# Calculated net spin moment per atom, volume per atom and formation energy of crystals of space group Fd-3m

The table below lists the net spin moment per atom, volume per atom and formation energy of 8 crystals of space group Fd-3m, as calculated with PBE in VASP. The mean atomic mass is not a calculated result. It follows directly from the chemical formula.

```
crystal     net moment per atom (μB)  volume per atom (Å³)  mean atomic mass (u)  formation energy (eV/atom)
V3Cu3B                         0.000                 12.19                 50.61                       0.013
Zn6Cr6B                        0.000                 13.40                 55.01                       0.204
V3Al2CoB                       0.000                 12.30                 39.50                      -0.411
Co4Ni2Mo6C                     0.000                 12.32                 72.37                      -0.059
Ti3Be2FeC                      0.035                 11.72                 32.78                      -0.394
Zr3TaFe2B                      0.246                 16.72                 82.45                      -0.194
Mg3FePt2                       0.511                 17.27                 86.49                      -0.525
Mg3GaFe2                       0.733                 17.11                 42.39                      -0.052
```

Comparing the columns shows that a larger net spin moment per atom mostly accompanies a larger volume per atom, even if the pattern has exceptions. Not every pair fits the tendency. The volume per atom of Zn6Cr6B (13.40 Å³) is larger than that of Ti3Be2FeC (11.72 Å³), but the net spin moment per atom of Zn6Cr6B, 0.000 μB, is smaller than the 0.035 μB found for Ti3Be2FeC. A mean net spin moment per atom of 0.381 μB is found for the 4 crystals that contain iron, and one of 0.000 μB for the remaining crystals.